**Minimum direct gaps for a set of crystals that contain oxygen**

Values of minimum direct gaps for 15 crystals that contain oxygen are given below. They were calculated with Quantum ESPRESSO at the PBEsol level. The crystal structures were relaxed beforehand with PBE. Unlike the other columns, the mean atomic mass follows directly from the formula.

| crystal | structure | minimum direct gap (eV) | mean atomic mass (u) |
|---|---|---|---|
| Al2CoO4 | spinel | 0.74 | 25 |
| Zr2TiSiO8 | Cmmm | 1.57 | 32 |
| Ca2TiSnO6 | P4/mmm | 2.42 | 34 |
| AlGaCu2O4 | P2/m | 1.26 | 36 |
| Zr3TiO8 | Amm2 | 2.85 | 37 |
| NaYZr2O6 | Amm2 | 3.80 | 39 |
| YCoO3 | Pnma | 0.19 | 39 |
| ScInO3 | R-3c | 1.81 | 42 |
| Na2WO4 | spinel | 4.84 | 42 |
| GeSnO4 | Pmn2_1 | 0.62 | 43 |
| LaAlO3 | Imma | 3.80 | 43 |
| WMoO6 | P4/n | 0.50 | 47 |
| WMoO6 | P4mm | 0.16 | 47 |
| Sr2TiPbO6 | P4/mmm | 0.77 | 53 |
| ZrHfO4 | P4/mmm | 3.30 | 56 |

Of all crystals listed, Na2WO4 has the largest minimum direct gap (4.84 eV) and WMoO6 (P4mm) the smallest (0.16 eV). The mean atomic mass does not follow the minimum direct gap in any clear way in these data.